**Calculated effective hole mass, density, mean nearest-neighbour distance and formation energy of crystals that contain scandium**

The values in the table are not measured but calculated: effective hole mass, density, mean nearest-neighbour distance and formation energy for 12 crystals that contain scandium, obtained with PBEsol in VASP.

| crystal | structure | hole mass (mₑ) | density (g/cm³) | mean nearest-neighbour distance (Å) | formation energy (eV/atom) |
|---|---|---|---|---|---|
| ScBiSeO2 | I4mm | 0.46 | 7.4 | 2.348 | -1.978 |
| Sc2GaBiN4 | C2/m | 0.48 | 7.2 | 2.195 | -0.742 |
| ScTaO4 | Pnc2 | 2.46 | 6.9 | 1.954 | -3.270 |
| ScInN2 | R-3m | 0.40 | 6.6 | 2.264 | -0.940 |
| YSc2InN4 | Cmme | 0.35 | 5.9 | 2.259 | -1.422 |
| LaScO3 | C2/c | 0.85 | 5.9 | 2.134 | -3.628 |
| ScGaN2 | I4_1/amd | 0.50 | 5.7 | 2.065 | -1.085 |
| LaYSc2O6 | P3m1 | 1.23 | 5.4 | 2.201 | -3.481 |
| Sc2CdSe4 | spinel | 0.25 | 4.9 | 2.634 | -1.377 |
| Sc3AlGaN5 | Cm | 0.45 | 4.8 | 2.125 | -1.497 |
| YScAl2N4 | R-3m | 0.45 | 4.8 | 2.164 | -1.506 |
| YScAl2O6 | P2_1/c | 1.16 | 4.2 | 1.844 | -3.185 |

- Of the crystals in the table, ScTaO4 has the largest effective hole mass, 2.46 mₑ, and Sc2CdSe4 the smallest, 0.25 mₑ.
- On the whole, the mean nearest-neighbour distance decreases as the effective hole mass increases.
- A case that runs against it is LaYSc2O6, whose effective hole mass of 1.23 mₑ exceeds the 0.45 mₑ of Sc3AlGaN5, while its mean nearest-neighbour distance of 2.201 Å is larger than the value for Sc3AlGaN5, 2.125 Å.
- Comparing ScBiSeO2 with YSc2InN4 gives a further exception. With an effective hole mass of 0.46 mₑ, ScBiSeO2 lies above YSc2InN4 at 0.35 mₑ, so ScBiSeO2 has the larger effective hole mass. Even so, its mean nearest-neighbour distance of 2.348 Å is larger than the 2.259 Å found for YSc2InN4.
- Of the crystals in the table, 5 contain oxygen. Their mean effective hole mass is 1.23 mₑ, compared with 0.41 mₑ for all the others.